Computed density of states near the Fermi level, net spin moment per atom and degree of spin polarisation near the Fermi level of crystals that contain bismuth

We calculated the density of states near the Fermi level, net spin moment per atom and degree of spin polarisation near the Fermi level of 7 crystals that contain bismuth with WC in Quantum ESPRESSO 7.5. The table gives the values. All structures used here had first been relaxed with PBEsol. Unlike the other columns, the mean atomic mass did not come from the calculations. It followed directly from the formula.

```json
[
  {"crystal": "InCo4Bi", "structure": "P-6m2", "DOS within 0.2 eV of the Fermi level (states/eV per atom)": 1.7, "mean atomic mass (u)": 93, "net moment per atom (μB)": 0.61, "degree of spin polarisation (%)": 62.1},
  {"crystal": "V2RuBiO6", "structure": "R3", "DOS within 0.2 eV of the Fermi level (states/eV per atom)": 0.9, "mean atomic mass (u)": 51, "net moment per atom (μB)": 0.01, "degree of spin polarisation (%)": 6.6},
  {"crystal": "TiFe2BiO6", "structure": "R3", "DOS within 0.2 eV of the Fermi level (states/eV per atom)": 0.8, "mean atomic mass (u)": 46, "net moment per atom (μB)": 0.01, "degree of spin polarisation (%)": 19.6},
  {"crystal": "AlRuBi2O6", "structure": "R-3", "DOS within 0.2 eV of the Fermi level (states/eV per atom)": 0.4, "mean atomic mass (u)": 64, "net moment per atom (μB)": 0.10, "degree of spin polarisation (%)": 92.9},
  {"crystal": "TiMn2BiO6", "structure": "R3", "DOS within 0.2 eV of the Fermi level (states/eV per atom)": 0.4, "mean atomic mass (u)": 46, "net moment per atom (μB)": 0.10, "degree of spin polarisation (%)": 100.0},
  {"crystal": "AlRuBi2O6", "structure": "C2/m", "DOS within 0.2 eV of the Fermi level (states/eV per atom)": 0.3, "mean atomic mass (u)": 64, "net moment per atom (μB)": 0.08, "degree of spin polarisation (%)": 24.5},
  {"crystal": "MnAlBi2O6", "structure": "R3", "DOS within 0.2 eV of the Fermi level (states/eV per atom)": 0.3, "mean atomic mass (u)": 60, "net moment per atom (μB)": 0.40, "degree of spin polarisation (%)": 100.0}
]
```

The net spin moment per atom and the degree of spin polarisation near the Fermi level mostly rose together: crystals with a larger net spin moment per atom generally showed a higher degree of spin polarisation near the Fermi level. The tendency did not hold for InCo4Bi and TiMn2BiO6. Although the net spin moment per atom of InCo4Bi was larger (0.61 μB, compared with 0.10 μB), its degree of spin polarisation near the Fermi level came out lower (62.1 %, compared with 100.0 %).